**Density and volume per atom of crystals of two elements**

Below are the density and volume per atom of 13 crystals of two elements. The calculations used PBEsol as implemented in VASP 6.6.1. Unlike the other columns, the mean atomic mass is fixed by the formula alone.

\begin{tabular}{lrrrr}
\hline
crystal & structure & density (g/cm³) & volume per atom (Å³) & mean atomic mass (u) \\
\hline
ZrF6 & Fm-3m & 2.8 & 17.3 & 29.32 \\
TiSi2 & P6/mmm & 4.2 & 13.7 & 34.68 \\
NiCl3 & P4mm & 3.0 & 23.1 & 41.26 \\
CuCl & wurtzite & 4.4 & 18.6 & 49.50 \\
CeO2 & CdI2 type & 5.2 & 18.2 & 57.37 \\
ZrCu & CsCl type & 7.6 & 16.8 & 77.39 \\
W7S16 & P1 & 7.0 & 18.5 & 78.25 \\
Cu5Au & P-62m & 11.5 & 12.4 & 85.78 \\
NbSb & wurtzite & 8.3 & 21.4 & 107.33 \\
YI & P-3m1 & 5.2 & 34.1 & 107.90 \\
PbO & Cccm & 9.4 & 19.7 & 111.60 \\
BiS & P4mm & 9.2 & 21.8 & 120.52 \\
CuAu & R-3m & 14.9 & 14.5 & 130.26 \\
\hline
\end{tabular}

No clear trend links the mean atomic mass to the volume per atom across these crystals. Of all entries, YI has the largest volume per atom (34.1 Å³) and Cu5Au the smallest volume per atom (12.4 Å³). The mean atomic mass hardly separates NbSb (107.33 u) from YI (107.90 u). Their volumes per atom, 21.4 Å³ and 34.1 Å³, are clearly apart.